The table summarizes PET-OMAD-S results from UPET for the Young's modulus, heat capacity at 300 K and linear thermal expansion coefficient at 300 K of 10 crystals of space group P4/mmm that contain palladium.

```
crystal,Young's modulus (GPa),isobaric heat capacity at 300 K (J/(K·mol of atoms)),linear thermal expansion at 300 K (×10⁻⁶/K)
LiScPd2,113,23.18,13.8
VPd,297,23.66,9.4
PdRu,329,24.24,10.1
PdRh,270,24.29,10.6
PdIr,330,24.47,10.3
PdPt,155,24.56,10.5
AgPd,130,24.63,12.8
TaPd,236,24.64,11.1
AuPd,103,24.84,12.4
K2PdBr4,17,25.75,48.9
```

The highest Young's modulus in the table belongs to PdIr (330 GPa), and the lowest to K2PdBr4 (17 GPa). The Young's modulus and the linear thermal expansion coefficient at 300 K tend to run counter to each other, with a higher Young's modulus generally accompanied by a smaller linear thermal expansion coefficient at 300 K. PdIr does not fit this tendency: its Young's modulus is higher than that of VPd (330 GPa against 297 GPa), yet its linear thermal expansion coefficient at 300 K is larger (10.3 ×10⁻⁶/K against 9.4 ×10⁻⁶/K).